# Band gap and mean nearest-neighbour distance for crystals that contain indium

Below are the band gap and mean nearest-neighbour distance of 11 crystals that contain indium. These were computed, not measured. We used r2SCAN+D3(BJ)-ATM as run in the unnamed plane-wave code. The mean atomic mass came from the formula alone, not from the calculations.

```
crystal,mean atomic mass (u),band gap (eV),mean nearest-neighbour distance (Å)
Li2GaInO4 (C2/m),33,3.624,2.036
ScAlIn2N4 (Pmmm),45,1.530,2.200
Ga3InAsP3 (Amm2),61,1.384,2.384
In2AsP (P-4m2),84,0.590,2.578
ZnIn2S4 (P6_3mc),60,0.542,2.437
In4SbP3 (P-43m),84,0.380,2.600
InClO (Fddd),55,0.279,2.290
InCd3 (Cu3Au type),113,0.000,3.160
Al2InBSb4 (R3m),83,0.000,2.542
In2CuSnO6 (P-6m2),51,0.000,2.005
GaInSbP (R3m),84,0.000,2.517
```

Mean atomic mass and mean nearest-neighbour distance tended to rise together. A higher mean atomic mass usually came with a larger mean nearest-neighbour distance. An exception appeared with Ga3InAsP3. Its mean atomic mass of 61 u exceeded the 60 u of ZnIn2S4. Its mean nearest-neighbour distance of 2.384 Å was nonetheless smaller than that of ZnIn2S4, which was 2.437 Å.